## Calculated band gaps of crystals of space group I4_1/amd

For this entry we calculated the band gaps of 11 crystals of space group I4_1/amd, using PBE as implemented in Quantum ESPRESSO. Before these calculations, all structures had been relaxed with PBEsol. The mean atomic mass column is taken from the formula, not from any of the runs.

```
crystal,mean atomic mass (u),band gap (eV)
Pt4SiGe,146.8,0.0
Ta2N,125.3,0.0
LiSbSe2,71.7,0.0
SnO2,50.2,1.6
HfSiO4,45.1,5.6
Fe2SbO5,39.2,0.0
CrCdO4,38.1,2.2
SnSiO4,35.1,2.3
GeO2,34.9,2.4
CaCrO4,26.0,2.4
SiO2,20.0,6.1
```

The mean atomic mass and the band gap mostly move in opposite directions here, with a few crystals out of step. An exception to watch for is HfSiO4. Its mean atomic mass of 45.1 u is above the 35.1 u of SnSiO4, and still its band gap (5.6 eV) is larger than that of SnSiO4 (2.3 eV). Each step down the group in SiO2 6.1 eV, GeO2 2.4 eV, SnO2 1.6 eV brings a lower value of the band gap.